# Minimum optical phonon frequency, mean nearest-neighbour distance and formation energy of crystals of space group Cm

For this part of the report we calculated the minimum optical phonon frequency, mean nearest-neighbour distance and formation energy of 9 crystals of space group Cm using MACE-MPA-0 in MACE 0.3.16, and the results are collected in the table. Only the mean atomic mass is not a calculated result here. It follows from the formula alone.

```
crystal        mean atomic mass (u)  min. optical phonon at Γ (cm⁻¹)  mean nearest-neighbour distance (Å)  formation energy (eV/atom)
GaInBiAs                     117.11                            32.71                                 2.64                     −0.0918
MgMnGe2N4                     35.07                          −166.64                                 1.90                     −0.1272
W2Si3Ge                       87.43                           124.52                                 2.61                     −0.2482
TiSn3Se2S6                    62.86                            46.86                                 2.54                     −0.5691
Sc3Ga2InN6                    39.43                            90.85                                 2.19                     −0.9390
Mg2GeSe2O2                    44.45                            20.08                                 2.02                     −1.4710
HfAl4Si2GeO14                 29.05                           −84.46                                 1.73                     −2.9404
Sc3InO6                       34.57                            65.58                                 2.06                     −3.1364
LaY2Al3O9                     36.11                          −146.34                                 1.91                     −3.2440
```

In general, the mean nearest-neighbour distance and the minimum optical phonon frequency go up together, although not in every case. One case that goes against this is GaInBiAs compared with Sc3Ga2InN6. With a mean nearest-neighbour distance of 2.64 Å against 2.19 Å, GaInBiAs has the larger mean nearest-neighbour distance, but its minimum optical phonon frequency of 32.71 cm⁻¹ is lower than the 90.85 cm⁻¹ of Sc3Ga2InN6. On average, the minimum optical phonon frequency is 63.05 cm⁻¹ for the 3 crystals that contain indium and −34.33 cm⁻¹ for the rest. W2Si3Ge comes out with the highest minimum optical phonon frequency in the table, 124.52 cm⁻¹, while MgMnGe2N4 has the lowest, −166.64 cm⁻¹. Negative entries in this phonon table are imaginary frequencies written with a minus sign. They show that the structure isn't stable as it is.